## Bulk modulus and transverse speed of sound across crystals that contain silicon

The rows hold 12 crystals that contain silicon. Their bulk modulus and transverse speed of sound are calculated values, obtained with PET-OMAD-S in UPET 0.3.1. Mean atomic masses follow from the formulas. They are not results of the calculations.

| crystal | structure | mean atomic mass (u) | bulk modulus (GPa) | transverse speed of sound (km/s) |
|---|---|---|---|---|
| TiWSi2C4 | P3m1 | 42 | 202.6 | 3.55 |
| NbWMoSi6 | Fmm2 | 60 | 190.9 | 4.45 |
| V6SiAs | Pm-3 | 51 | 186.5 | 3.77 |
| Ti2Nb3Si3 | P6_3/mcm | 57 | 156.6 | 3.04 |
| Hf2TiIrSi4 | Pm | 89 | 152.7 | 2.49 |
| Pd4Si3Ge | Pm | 73 | 152.7 | 2.65 |
| TiNbSi2 | Cmmm | 49 | 146.8 | 3.25 |
| Ti2SiGe | Immm | 49 | 127.5 | 2.79 |
| Si7Pb | Pm | 50 | 73.8 | 3.30 |
| Si3Ge5SnPb | Cm | 77 | 60.1 | 2.41 |
| SrSi2 | CdI2 type | 48 | 54.9 | 2.98 |
| SrSi2Sn2 | P-3m1 | 76 | 45.2 | 2.32 |

The bulk modulus ranges from 45.2 GPa for SrSi2Sn2 to 202.6 GPa for TiWSi2C4. Bulk modulus and transverse speed of sound go together, as a rule. A higher bulk modulus mostly comes with a higher transverse speed of sound. One exception is Hf2TiIrSi4. Its bulk modulus is higher than that of Si7Pb, 152.7 GPa against 73.8 GPa. Yet its transverse speed of sound is lower, 2.49 km/s against 3.30 km/s.